## The elastic constant C33 and minimum optical phonon frequency of crystals of space group R3m

Calculations with SevenNet-l3i5, run in SevenNet, supply the elastic constant C33 and minimum optical phonon frequency of the 14 crystals of space group R3m in the table.

| crystal | C33 (GPa) | min. optical phonon at Γ (cm⁻¹) |
|---|---|---|
| InBN2 | 462.43 | 185 |
| YAlGa2N4 | 417.85 | 43 |
| TiCrCN | 376.74 | 71 |
| TaNb3Co8 | 326.78 | 44 |
| Y2ScInN4 | 305.58 | 90 |
| Mg3GaInO6 | 204.06 | 60 |
| Cd2Sn2C3 | 160.31 | 35 |
| TiAgS2 | 106.33 | 11 |
| CaMg2HgSe4 | 96.14 | 13 |
| Al5Sb4As | 86.41 | 33 |
| Cd5Se4S | 73.77 | 25 |
| InAgTeS | 70.09 | 51 |
| CdPbSe2 | 62.18 | 18 |
| MgSnBi2 | 28.58 | 22 |

On the whole, the elastic constant C33 grows with the minimum optical phonon frequency: where the minimum optical phonon frequency is higher, the elastic constant C33 is mostly higher too. Compare InAgTeS with TiAgS2: the minimum optical phonon frequency of InAgTeS, 51 cm⁻¹, exceeds that of TiAgS2, 11 cm⁻¹, yet the elastic constant C33 of InAgTeS, 70.09 GPa, is lower than the 106.33 GPa of TiAgS2. Another pair runs against the tendency. Although Y2ScInN4 shows the higher minimum optical phonon frequency (90 cm⁻¹, compared with 43 cm⁻¹ for YAlGa2N4), its elastic constant C33 of 305.58 GPa is lower than that of YAlGa2N4 (417.85 GPa). TiAgS2 has the lowest minimum optical phonon frequency of the set and InBN2 the highest, with 11 cm⁻¹ and 185 cm⁻¹. Of the crystals in the table, 4 contain nitrogen. Their mean minimum optical phonon frequency is 97 cm⁻¹, against 31 cm⁻¹ for the remainder.